Computed values of lattice parameter c and density of states near the Fermi level for crystals of space group C222 that contain silicon

This table records the lattice parameter c and density of states near the Fermi level calculated for 6 crystals of space group C222 that contain silicon. Quantum ESPRESSO was used with PBE throughout.

| crystal | c (Å) | DOS within 0.2 eV of the Fermi level (states/eV per atom) |
|---|---|---|
| ZrTa2Si6 | 6.692 | 0.2 |
| HfTa2Si6 | 6.676 | 0.2 |
| Ti2NbSi6 | 6.599 | 0.3 |
| TiTa2Si6 | 6.597 | 0.2 |
| NbW2Si6 | 6.573 | 0.3 |
| NbV2Si6 | 6.444 | 0.5 |

The largest lattice parameter c in the table, 6.692 Å, was found for ZrTa2Si6. The smallest, 6.444 Å, was found for NbV2Si6. Crystals with a larger lattice parameter c mostly had a lower density of states near the Fermi level. One counterexample was Ti2NbSi6, whose lattice parameter c of 6.599 Å was larger than that of TiTa2Si6, at 6.597 Å. Its density of states near the Fermi level, 0.3 states/eV per atom, was nevertheless higher than the 0.2 states/eV per atom found for TiTa2Si6. The lattice parameter c showed no steady trend down the group in the series TiTa2Si6 6.597 Å, ZrTa2Si6 6.692 Å, HfTa2Si6 6.676 Å. Splitting the table into the 3 crystals that contain niobium and the rest gave mean lattice parameters c of 6.539 Å and 6.655 Å.